# Crystals of space group P3m1 that contain tantalum: mean nearest-neighbour distances

The table listed the mean nearest-neighbour distances of 12 crystals of space group P3m1 that contain tantalum, calculated with LDA in SIESTA 5.4.2. The mean atomic mass came from the formula alone and needed no calculation.

| crystal | mean atomic mass (u) | mean nearest-neighbour distance (Å) |
|---|---|---|
| Hf2Ta | 179 | 2.84 |
| TaMoTe2Se2 | 115 | 2.62 |
| TaGe2Sb | 112 | 2.65 |
| Ta2Se3S | 105 | 2.53 |
| TaWSeS3 | 90 | 2.44 |
| Ta2SeS3 | 90 | 2.47 |
| TaW3SeS7 | 86 | 2.42 |
| Ta3NbBr4N4 | 84 | 2.23 |
| TaSbC2 | 82 | 2.10 |
| TaWSn2S8 | 72 | 2.51 |
| TaNb3Br4N4 | 70 | 2.23 |
| TaSi3C4 | 39 | 1.91 |

A higher mean atomic mass mostly went together with a larger mean nearest-neighbour distance. The tendency did not hold for TaW3SeS7 and TaWSn2S8. With a higher mean atomic mass (86 u against 72 u), TaW3SeS7 nevertheless had the smaller mean nearest-neighbour distance of the two (2.42 Å against 2.51 Å). The mean nearest-neighbour distance ranged from 1.91 Å for TaSi3C4 to 2.84 Å for Hf2Ta.